Here we look at 14 crystals of space group P4/nmm. Their band gaps, as listed below, are results of calculations with PBE0@PBE, performed in GPAW. These calculations start from crystal structures that had been relaxed with PBE. Only the mean atomic mass is not a calculated quantity here, as it follows from the formula.

| crystal | mean atomic mass (u) | band gap (eV) |
|---|---|---|
| Zn3SiO5 | 33.80 | 4.2 |
| YHO | 35.30 | 3.9 |
| NaMgAs | 40.74 | 2.3 |
| LaYH2O2 | 43.64 | 4.3 |
| SrClF | 47.36 | 8.1 |
| LaHO | 51.97 | 4.2 |
| NaMgSb | 56.35 | 2.3 |
| YBrO | 61.60 | 6.7 |
| CsNaS | 62.65 | 4.1 |
| BaClF | 63.93 | 7.6 |
| CsNaSe | 78.29 | 3.6 |
| BaBrCl | 84.23 | 6.4 |
| LaIO | 93.94 | 6.1 |
| CsNaTe | 94.50 | 3.4 |

In the series CsNaS 4.1 eV, CsNaSe 3.6 eV, CsNaTe 3.4 eV, a single element is replaced by the next one down its group, and each replacement lowers the band gap. In this table, band gap and mean atomic mass show no clear relation to each other. If we separate the 3 crystals that contain chlorine from the rest, we find an average band gap of 7.4 eV for this group and 4.1 eV for the remaining crystals.